The mean nearest-neighbour distance, lattice parameter c and formation energy in this table belong to 10 crystals of space group P-6m2 that contain bromine and result from calculations with LDA in VASP. The mean atomic mass is not a result of the calculations. It follows directly from the formula.

| crystal | mean nearest-neighbour distance (Å) | mean atomic mass (u) | c (Å) | formation energy (eV/atom) |
|---|---|---|---|---|
| CsBa2PBr2 | 3.284 | 99.73 | 12.5705 | -1.7463 |
| Ca2IBr3 | 2.784 | 74.46 | 11.2976 | -2.0426 |
| Cd2IBr3 | 2.679 | 98.57 | 10.8361 | -0.8177 |
| Mg2IBr3 | 2.589 | 69.20 | 10.5330 | -1.4558 |
| Zn2IBr3 | 2.529 | 82.90 | 10.2871 | -0.7650 |
| Cu2IBr3 | 2.447 | 82.28 | 10.2266 | -0.4017 |
| Cu2PBrN2 | 2.116 | 44.33 | 10.0378 | 0.4700 |
| TaCu2BrN2 | 2.109 | 69.33 | 9.1852 | -0.3796 |
| NbCu2BrN2 | 2.100 | 54.65 | 9.1336 | -0.3937 |
| VCu2BrN2 | 2.069 | 47.66 | 9.2090 | -0.2728 |

- You can see a tendency for the mean nearest-neighbour distance to be larger where the lattice parameter c is larger.
- VCu2BrN2 and TaCu2BrN2 go against the tendency. The lattice parameter c of VCu2BrN2 is larger (9.2090 Å, compared with 9.1852 Å), and still its mean nearest-neighbour distance is smaller: 2.069 Å compared with 2.109 Å.
- Of all entries, CsBa2PBr2 shows the largest lattice parameter c (12.5705 Å) and NbCu2BrN2 the smallest (9.1336 Å).
- The 4 crystals that contain nitrogen have a mean lattice parameter c of 9.3914 Å. The others average 10.9585 Å.
- Down one group, the lattice parameter c follows no steady trend: VCu2BrN2 9.2090 Å, NbCu2BrN2 9.1336 Å, TaCu2BrN2 9.1852 Å.